**Computed lattice parameter a and formation energy of selected crystals with the rock-salt structure**

This table holds calculated lattice parameter a and formation energy for 9 crystals with the rock-salt structure. The calculations used PET-OMAD-S as implemented in UPET 0.3.1. The mean atomic mass requires no calculation beyond the formula.

```
crystal  mean atomic mass (u)  a (Å)  formation energy (eV/atom)
LuSe                   126.97  5.607                       -1.49
LaP                     84.94  5.995                       -1.41
AlP                     28.98  5.027                       -0.37
TiSb                    84.81  5.517                       -0.35
GaP                     50.35  5.089                       -0.06
PbBi                   208.09  6.398                        0.08
BeTe                    68.31  5.301                        0.08
AlIn                    70.90  5.714                        0.30
BP                      20.89  4.281                        0.49
```

Range of the lattice parameter a: from 4.281 Å for BP to 6.398 Å for PbBi. Where the lattice parameter a is larger, the mean atomic mass is usually higher too.

LaP runs against this: its lattice parameter a is larger than that of LuSe (5.995 Å against 5.607 Å), yet its mean atomic mass is lower (84.94 u against 126.97 u). The 4 crystals that contain phosphorus have a mean lattice parameter a of 5.098 Å, the others one of 5.707 Å.